## Calculated mean nearest-neighbour distance and formation energy for crystals that contain silicon

Below are 8 crystals that contain silicon with their mean nearest-neighbour distance and formation energy, each calculated with PBE using Quantum ESPRESSO.

```
crystal     structure  mean nearest-neighbour distance (Å)  formation energy (eV/atom)
Ni2PtSi6        P-3m1                               2.3646                      -0.345
Mo3Si4Ge2        C2/m                               2.6082                      -0.356
CaZrSi2Sb2       Imm2                               2.7571                      -0.177
RuSi        NiAs type                               2.4352                      -0.397
Si3Ge4Sn        P-43m                               2.4727                       0.067
TaSi2          I4/mmm                               2.6868                      -0.402
CoIrSi2          P2_1                               2.3724                      -0.572
NiRuSi4          C2/m                               2.3466                      -0.377
```

No clear trend links mean nearest-neighbour distance and formation energy across these crystals. The mean nearest-neighbour distance ranges from 2.3466 Å for NiRuSi4 to 2.7571 Å for CaZrSi2Sb2.